Using r2SCAN in VASP, we calculated the net spin moment per atom and band gap on the k-point mesh of 16 crystals of space group P-1 that contain oxygen, and the results are listed below. The structures used here had been relaxed beforehand with a different method, PBE+U. Gaps under 0.1 eV are given as zero.

```
crystal      net moment per atom (μB)  gap on the k-point mesh (eV)
Li4TiV3O8                        0.18                          0.00
Mn2CoReO6                        0.20                          0.00
NaFe2Ge3O9                       0.05                          0.00
NiCu2I6O18                       0.07                          0.00
Fe2CuSb2O8                       0.00                          0.00
MnFe2Cu3O6                       0.00                          0.00
La4MnFe3O12                      0.05                          0.12
NaLiV4O8                         0.43                          0.18
CrCu2P2O8                        0.00                          0.26
Ca5V3O12                         0.05                          0.30
Y4Mn3ZnO12                       0.55                          0.36
Li3V2FeO6                        0.00                          0.37
Na3Mn2FeO6                       0.00                          0.84
Li2Mn2CrO7                       0.67                          0.84
K4MnSi2O7                        0.36                          1.19
CaNiP2O7                         0.18                          2.91
```

No clear pattern connects net spin moment per atom with band gap on the k-point mesh across the table.